This table holds calculated effective electron mass, band gap and effective hole mass for 6 crystals that contain selenium. The calculations used PBE and were run in GPAW. For the structures, I used the result of a relaxation with PBEsol done before these runs. I did not calculate the mean atomic mass. It comes directly from the chemical formula.

```json
[
  {"crystal": "SnSeO4", "structure": "Pnma", "electron mass (mₑ)": 0.9, "band gap (eV)": 2.7, "mean atomic mass (u)": 44, "hole mass (mₑ)": 1.3},
  {"crystal": "MgZnSeS", "structure": "P3m1", "electron mass (mₑ)": 0.2, "band gap (eV)": 2.0, "mean atomic mass (u)": 50, "hole mass (mₑ)": 0.4},
  {"crystal": "Zn6SeS5", "structure": "P3m1", "electron mass (mₑ)": 0.2, "band gap (eV)": 1.7, "mean atomic mass (u)": 53, "hole mass (mₑ)": 0.4},
  {"crystal": "Ga2HgSe4", "structure": "I-4", "electron mass (mₑ)": 0.1, "band gap (eV)": 1.1, "mean atomic mass (u)": 94, "hole mass (mₑ)": 0.2},
  {"crystal": "FeSeS", "structure": "Pmn2_1", "electron mass (mₑ)": 1.5, "band gap (eV)": 0.6, "mean atomic mass (u)": 56, "hole mass (mₑ)": 0.8},
  {"crystal": "Cd3SnTeSe3", "structure": "P3m1", "electron mass (mₑ)": 0.1, "band gap (eV)": 0.6, "mean atomic mass (u)": 103, "hole mass (mₑ)": 0.4}
]
```

Where the band gap is larger, the mean atomic mass is mostly lower. An exception to this is Ga2HgSe4. Its band gap (1.1 eV) is larger than that of FeSeS (0.6 eV), yet its mean atomic mass (94 u) is higher than the 56 u of FeSeS. Measured band gaps are usually larger than those calculated with PBE.